### Results for crystals with the fcc structure: Fermi velocity, density of states near the Fermi level, Drude plasma energy and product of resistivity and mean free path

Below are Fermi velocity, density of states near the Fermi level, Drude plasma energy and product of resistivity and mean free path for 9 crystals with the fcc structure. These are calculated values, obtained with LDA (VWN) in FLEUR. The crystal structures were relaxed beforehand with PBEsol.

| crystal | mean Fermi velocity (×10⁵ m/s) | DOS within 0.2 eV of the Fermi level (states/eV per atom) | Drude plasma energy (eV) | resistivity × mean free path (×10⁻¹⁶ Ω m²) |
|---|---|---|---|---|
| Ir | 8.00 | 0.9 | 10.77 | 3.66 |
| Tc | 6.95 | 1.1 | 10.68 | 3.41 |
| Rh | 6.25 | 1.3 | 10.22 | 3.23 |
| Ag | 14.17 | 0.3 | 9.20 | 8.36 |
| Cu | 11.03 | 0.3 | 9.14 | 6.51 |
| Pd | 2.98 | 2.1 | 7.50 | 4.03 |
| Co | 3.70 | 1.2 | 7.39 | 4.46 |
| Li | 7.79 | 0.5 | 6.56 | 9.45 |
| Y | 3.76 | 1.5 | 4.44 | 10.23 |

Y and Rh mark the two ends of the product of resistivity and mean free path range. The value is 10.23 ×10⁻¹⁶ Ω m² for Y and 3.23 ×10⁻¹⁶ Ω m² for Rh. A larger product of resistivity and mean free path tends to go with a lower Drude plasma energy. This is a tendency, not a strict rule. An exception: Ir has a larger product of resistivity and mean free path than Rh (3.66 ×10⁻¹⁶ Ω m² against 3.23 ×10⁻¹⁶ Ω m²), yet its Drude plasma energy of 10.77 eV is higher than the 10.22 eV of Rh.